For 17 crystals of space group P4_2/mmc, the density and mean nearest-neighbour distance were calculated with r2SCAN using the unnamed code, and the results are collected in the table below. Unlike the other columns, the mean atomic mass is taken from the formula rather than from the calculations.

| crystal | density (g/cm³) | mean nearest-neighbour distance (Å) | mean atomic mass (u) |
|---|---|---|---|
| TiH | 4.100 | 1.86 | 24.44 |
| MnO | 5.041 | 1.98 | 35.47 |
| PdO | 8.127 | 2.03 | 61.21 |
| BaSrZrTiO6 | 5.707 | 2.16 | 46.00 |
| CdO | 6.679 | 2.21 | 64.20 |
| BaSrZrSnO6 | 6.240 | 2.23 | 53.09 |
| AlWMo2 | 10.999 | 2.55 | 100.68 |
| Ti2AlW | 7.979 | 2.56 | 76.64 |
| TiPtMo2 | 11.599 | 2.56 | 108.71 |
| NbPtMo2 | 12.409 | 2.59 | 119.97 |
| LiAgS | 4.498 | 2.60 | 48.96 |
| Ta2AlW | 14.317 | 2.62 | 143.18 |
| RbCuAgBr4 | 3.912 | 2.62 | 82.36 |
| AgPbAs | 7.577 | 2.65 | 130.00 |
| LiAuSb | 8.097 | 2.79 | 108.56 |
| NaPbAs | 5.450 | 2.80 | 101.70 |
| SnSe | 5.432 | 2.81 | 98.84 |

In terms of mean nearest-neighbour distance, SnSe (2.81 Å) and TiH (1.86 Å) mark the two ends of the range. Taken as a whole, the table suggests that a higher mean atomic mass usually accompanies a larger mean nearest-neighbour distance. An exception is SnSe compared with NbPtMo2: although the mean nearest-neighbour distance of SnSe is larger (2.81 Å against 2.59 Å), its mean atomic mass is lower (98.84 u against 119.97 u). The comparison of LiAgS with AlWMo2 gives a further counter-example. The mean nearest-neighbour distance of LiAgS is larger (2.60 Å versus 2.55 Å), yet its mean atomic mass is lower, at 48.96 u as opposed to 100.68 u. A near match in mean nearest-neighbour distance, 2.62 Å for RbCuAgBr4 and 2.65 Å for AgPbAs, does not carry over to the mean atomic mass, which is 82.36 u and 130.00 u respectively.